Below are 11 films with (001) faces that contain indium with their work function and surface energy. Each value was calculated in Quantum ESPRESSO with PBE.

```
crystal,crystal structure,film,work function (eV),surface energy (J/m²)
GaInBi2(001),P4_2/nmc,19.7 Å,4.38,0.19
InBi(001),P4/nmm,15.0 Å,4.32,0.19
In2AuSn2(001),C2/m,6.4 Å,4.10,0.29
In(001),fcc,12.0 Å,3.88,0.32
NaIn(001),Fd-3m,3.7 Å,2.83,0.35
InSn2(001),P2_1,9.0 Å,3.86,0.36
In2Ni3Bi2(001),C2/m,10.4 Å,4.18,0.69
In2Ni3Sb2(001),C2/m,5.1 Å,4.28,0.76
InCuAu(001),Cmcm,9.1 Å,4.47,0.78
In3Ru(001),P4_2/mnm,3.7 Å,4.01,1.12
YIn2N3(001),Immm,14.9 Å,4.80,1.91
```

The surface energy does not follow the work function in any clear way in these data. Among these crystals, the work function of YIn2N3(001) is largest, at 4.80 eV. The work function of NaIn(001) is smallest, at 2.83 eV.